Computed minimum direct gap, ionisation energy and electron affinity of films with (001) faces

The table lists minimum direct gap, ionisation energy and electron affinity for 11 films with (001) faces. I calculated all values with HSE06@PBE in GPAW 26.7.0. All structures had been relaxed with PBE first.

```
crystal          crystal structure              film  minimum direct gap (eV)  ionisation energy (eV)  electron affinity (eV)
BaWO4(001)                  I4_1/a             6.5 Å                    6.381                     8.1                   1.681
LiAlO2(001)               P4_12_12             6.3 Å                    5.465                     7.7                   2.197
BaI2(001)                     Pnma             5.4 Å                    5.308                     7.4                   2.180
Ag2CO3(001)                 P2_1/m            15.0 Å                    2.232                     7.3                   5.151
SnS2(001)                    Fd-3m            10.5 Å                    1.747                     6.6                   4.899
CsGaS2(001)                   C2/c            16.6 Å                    3.695                     6.0                   2.311
Si3Ge(001)                    C2/m   6.7 Å, H-capped                    2.590                     5.6                   3.186
BaAg2SnSe4(001)               I222            12.9 Å                    1.411                     5.5                   4.045
Zn2As3I(001)                  C2/c             3.9 Å                    2.141                     5.4                   3.615
CaO(001)                 rock salt            19.4 Å                    4.333                     5.3                   1.006
SiGe(001)                     Pmma  22.4 Å, H-capped                    1.284                     4.8                   3.562
```

Of all entries, BaWO4(001) has the highest ionisation energy (8.1 eV) and SiGe(001) the lowest (4.8 eV). Crystals with a larger minimum direct gap mostly have a higher ionisation energy too. CaO(001) and SnS2(001) go against this. CaO(001) has the larger minimum direct gap (4.333 eV against 1.747 eV), yet its ionisation energy is lower: 5.3 eV against 6.6 eV.